# Calculated band gap and electronic permittivity of crystals that contain oxygen

Below you will find 9 crystals that contain oxygen, together with their band gap and electronic permittivity. These numbers were calculated using VASP 6.6.1 and PBEsol+U. The crystal structures used here had already been relaxed with r2SCAN, which is a different method. The mean atomic mass is included for comparison. It follows from the formula rather than from the calculations.

```
crystal           structure  mean atomic mass (u)  band gap (eV)  electronic relative permittivity
SrZn2O3                Immm                  44.4            1.8                               4.4
Ba2TiSnO6             Fm-3m                  53.7            2.9                               5.1
Na2WO4               spinel                  42.0            5.0                               2.9
Ba2HfTiO6             Fm-3m                  59.7            2.7                               5.4
VGa3O7                  R3m                  33.8            3.6                               4.1
SrTiO3     cubic perovskite                  36.7            2.3                               5.6
Na4WMoO8              F-43m                  35.7            4.8                               2.9
BaTiO3                 P4mm                  46.6            2.2                               5.7
BaTiO3                 Amm2                  46.6            2.7                               5.4
```

In most cases, a crystal whose electronic permittivity is higher has a smaller band gap. Not every pair follows this. The band gap of Ba2HfTiO6 (2.7 eV) is larger than that of SrZn2O3 (1.8 eV), even though Ba2HfTiO6 has a higher electronic permittivity, 5.4 against 4.4. Splitting the table in two is useful here: the 5 crystals that contain titanium average 5.4 in electronic permittivity, and the others average 3.6.